Films that contain arsenic and their calculated density of states near the Fermi level, surface energy and work function

Calculations with PBE in GPAW give the density of states near the Fermi level, surface energy and work function for the 20 films that contain arsenic in the table below.

```
crystal         crystal structure    film  DOS within 0.2 eV of the Fermi level (states/eV per atom)  surface energy (J/m²)  work function (eV)
MoAs(110)                    Pnma   8.9 Å                                                      0.688                  1.778               4.519
CoCuAs4(110)                  P-1   5.8 Å                                                      0.608                  0.484               4.676
GaNi2As(100)               Pmn2_1   5.2 Å                                                      0.688                  1.260               4.656
Nb2AsP(100)                  Imm2   6.8 Å                                                      0.665                  2.319               4.583
B3AsN2(100)                  C2/m   5.4 Å                                                      0.082                  0.117               5.118
NiAs2(110)               fluorite   8.3 Å                                                      0.496                  0.559               4.686
PtAs2(10-11)                P-3m1   7.8 Å                                                      0.443                  0.556               4.696
SrCo2As2(101)              I4/mmm   3.7 Å                                                      1.506                  0.969               4.403
SrCoNiAs2(100)              I-4m2   8.1 Å                                                      0.601                  0.745               3.875
BaNi2As2(100)              I4/mmm   8.3 Å                                                      0.868                  0.632               3.688
CaV2As2(11-20)              P-3m1   5.9 Å                                                      0.692                  1.023               3.609
NiAsSe(001)                 P2_13   8.8 Å                                                      0.475                  0.447               4.793
TaNbAsP(010)                 Imm2   6.9 Å                                                      0.528                  2.405               4.715
Ti2AlAs(100)                 Imm2   6.9 Å                                                      0.981                  1.428               3.366
CoAs(001)                    Pnma   8.8 Å                                                      0.516                  1.093               4.852
CoAuAs2(10-10)              P-3m1  13.3 Å                                                      0.597                  0.519               4.679
CoRhAs(010)                  Pnma   5.7 Å                                                      1.023                  1.458               4.788
TiAs(11-20)              P6_3/mmc   9.1 Å                                                      0.799                  1.369               4.226
SrNi2As2(100)              I4/mmm   4.2 Å                                                      0.740                  0.693               4.574
ZnPtAs2(11-20)                R3m   6.1 Å                                                      0.474                  0.394               4.914
```

The work function and the density of states near the Fermi level tend to move in opposite directions: crystals with a larger work function usually have a lower density of states near the Fermi level. One exception: CoRhAs(010) has a larger work function than SrCoNiAs2(100) (4.788 eV against 3.875 eV), while its density of states near the Fermi level is higher (1.023 states/eV per atom against 0.601 states/eV per atom). The work function is largest for B3AsN2(100), at 5.118 eV, and smallest for Ti2AlAs(100), at 3.366 eV.